We report the density and volume per atom of 16 crystals of space group I4/mcm, calculated at the PET-OMat-S level with UPET. Unlike the other columns, the mean atomic mass is determined by the formula and not by calculation.

```
crystal  density (g/cm³)  mean atomic mass (u)  volume per atom (Å³)
CuSi2              4.721                  39.9                  14.0
AgGaS2             4.867                  60.4                  20.6
BaPdF4             4.884                  53.3                  18.1
NaAuF4             5.536                  49.3                  14.8
AlTlF4             5.836                  51.2                  14.6
Zr5Si3             5.847                  67.5                  19.2
BaZrO3             6.046                  55.3                  15.2
LaAlO3             6.384                  42.8                  11.1
GaTlTe2            6.763                 132.3                  32.5
Zr2Fe              7.039                  79.4                  18.7
SrHfO3             7.509                  62.8                  13.9
CoGe2              7.959                  68.1                  14.2
Nb5Ge3             8.326                  85.3                  17.0
PdPb2             11.768                 173.6                  24.5
Ta2Si             13.329                 130.0                  16.2
AlPt3             16.848                 153.1                  15.1
```

In broad terms, the density tends to be higher where the mean atomic mass is higher. AgGaS2 and LaAlO3 run counter to this tendency. The mean atomic mass of AgGaS2 (60.4 u) exceeds that of LaAlO3 (42.8 u), whereas the density of AgGaS2 (4.867 g/cm³) is lower than that of LaAlO3 (6.384 g/cm³).

The lower density of AgGaS2 relative to LaAlO3, despite its heavier atoms, arises entirely from its larger volume per atom (20.6 Å³ against 11.1 Å³). For GaTlTe2 and Ta2Si, the mean atomic mass differs only slightly (132.3 u versus 130.0 u), while the density differs clearly (6.763 g/cm³ versus 13.329 g/cm³).